# Films that contain mercury: surface energy, mean nearest-neighbour distance and work function

The table below lists 16 films that contain mercury with their surface energy, mean nearest-neighbour distance and work function. All values were calculated with PBEsol in Quantum ESPRESSO.

| crystal | crystal structure | film | surface energy (J/m²) | mean nearest-neighbour distance (Å) | work function (eV) |
|---|---|---|---|---|---|
| Na2HgSn(110) | F-43m | 7.6 Å | 0.385 | 3.03 | 2.5 |
| NaHg(001) | Cmcm | 10.3 Å | 0.318 | 3.08 | 2.8 |
| BaHgPb(001) | C2/m | 18.3 Å | 0.483 | 3.17 | 2.9 |
| La2HgSi2Pb(010) | Imm2 | 4.6 Å | 0.700 | 2.76 | 2.9 |
| Ca3Hg2(100) | P4/mbm | 16.7 Å | 0.738 | 3.14 | 3.1 |
| CaHg(110) | CsCl type | 13.1 Å | 0.661 | 3.18 | 3.3 |
| CaHgSb(10-10) | P-62m | 13.8 Å | 0.360 | 3.02 | 3.3 |
| LaHg2(11-20) | P6/mmm | 12.5 Å | 0.993 | 3.03 | 3.9 |
| In2Hg(100) | I4/mmm | 5.1 Å | 0.526 | 3.12 | 4.0 |
| CdNiHg2Pb2(11-20) | R-3m | 9.3 Å | 0.546 | 2.69 | 4.1 |
| InHg2(100) | I4/mmm | 7.3 Å | 0.440 | 3.03 | 4.2 |
| ZnBeHg2(001) | P2_1 | 18.8 Å | 0.329 | 2.39 | 4.6 |
| HgTe(100) | I-4m2 | 14.7 Å | 0.191 | 2.98 | 4.6 |
| ZnCu2Hg(110) | Pmmm | 8.6 Å | 1.045 | 2.57 | 4.6 |
| HgRu2Si(110) | P4/mmm | 8.3 Å | 1.761 | 2.53 | 4.8 |
| MgHgS2(110) | P4/mmm | 10.7 Å | 0.335 | 2.61 | 4.9 |

If you compare pairs of crystals, the one with the larger mean nearest-neighbour distance mostly has the smaller work function. The tendency does not hold for CaHg(110) and Na2HgSn(110). The mean nearest-neighbour distance of CaHg(110) is 3.18 Å and that of Na2HgSn(110) is 3.03 Å, but the work function of CaHg(110) (3.3 eV) is larger than that of Na2HgSn(110) (2.5 eV). In2Hg(100) is also an exception when compared with La2HgSi2Pb(010). Its mean nearest-neighbour distance is larger, 3.12 Å compared with 2.76 Å, while its work function is larger, 4.0 eV compared with 2.9 eV. Among these crystals, MgHgS2(110) has the largest work function (4.9 eV) and Na2HgSn(110) the smallest (2.5 eV).